The values in the table below are the formation energy, mean nearest-neighbour distance and density of 9 crystals of space group P3m1, calculated with PBE+D3(BJ) using GPAW. Unlike the other columns, the mean atomic mass was not calculated but simply taken from the formula.

| crystal | formation energy (eV/atom) | mean atomic mass (u) | mean nearest-neighbour distance (Å) | density (g/cm³) |
|---|---|---|---|---|
| Nb4Se7S | −0.91 | 80 | 2.568 | 6.5 |
| Sn2Te2SeS | −0.24 | 101 | 2.798 | 6.2 |
| PdTeSe | −0.33 | 104 | 2.611 | 8.1 |
| ZrHfPtSe6 | −1.01 | 104 | 2.622 | 7.6 |
| VW3SeS7 | −0.93 | 75 | 2.401 | 7.2 |
| TaNb3Te8 | −0.42 | 123 | 2.778 | 8.2 |
| ReW2MoS8 | −0.83 | 76 | 2.402 | 7.3 |
| NbSn3SeS7 | −0.45 | 63 | 2.590 | 4.9 |
| ZnHg2Te3 | −0.19 | 142 | 2.733 | 7.2 |

- The mean nearest-neighbour distance ranges from 2.401 Å for VW3SeS7 up to 2.798 Å for Sn2Te2SeS.
- The mean atomic mass and the mean nearest-neighbour distance broadly go together here, so that a higher mean atomic mass usually comes with a larger mean nearest-neighbour distance.
- An example that does not follow the pattern is ReW2MoS8, whose mean atomic mass of 76 u exceeds the 63 u of NbSn3SeS7, while the mean nearest-neighbour distance of ReW2MoS8 (2.402 Å) is smaller than that of NbSn3SeS7 (2.590 Å).